**Refractive index, mean nearest-neighbour distance and maximum zone-centre phonon frequency without LO shift for crystals that contain silicon**

The table gives refractive index, mean nearest-neighbour distance and maximum zone-centre phonon frequency without LO shift for 11 crystals that contain silicon, calculated with r2SCAN+D4 in the unnamed code.

```
crystal,structure,long-wavelength refractive index,mean nearest-neighbour distance (Å),"max. phonon at Γ, no LO shift (cm⁻¹)"
Ga2SiS,I-42d,3.2,2.383,416.9
SiC,wurtzite,2.6,1.879,851.9
SiSe2,C222_1,2.5,2.279,462.7
AlAgSiS4,I-4,2.2,2.207,528.5
SiS2,C222_1,2.2,2.126,569.2
SiS2,Ibam,2.0,2.131,625.5
SiO2,Pa-3,1.9,1.812,838.1
Ca2SiO4,I4/mmm,1.9,1.936,752.5
MgSiO3,Cmcm,1.8,1.840,834.7
SiC2N4,Pn-3m,1.6,1.267,2465.5
SiO2,C222_1,1.5,1.606,1261.9
```

On the whole, the refractive index is higher where the mean nearest-neighbour distance is larger. One exception: SiS2 (Ibam) has a larger mean nearest-neighbour distance than SiC, 2.131 Å against 1.879 Å, but a lower refractive index, 2.0 against 2.6. At the top of the range in refractive index stands Ga2SiS, with 3.2. At the bottom stands SiO2 (C222_1), with 1.5. Mean refractive index: 1.8 for the 4 crystals that contain oxygen, 2.3 for the rest. The refractive index increases step by step in SiO2 (C222_1) 1.5, SiS2 (C222_1) 2.2, SiSe2 2.5, a series in which one element descends one group.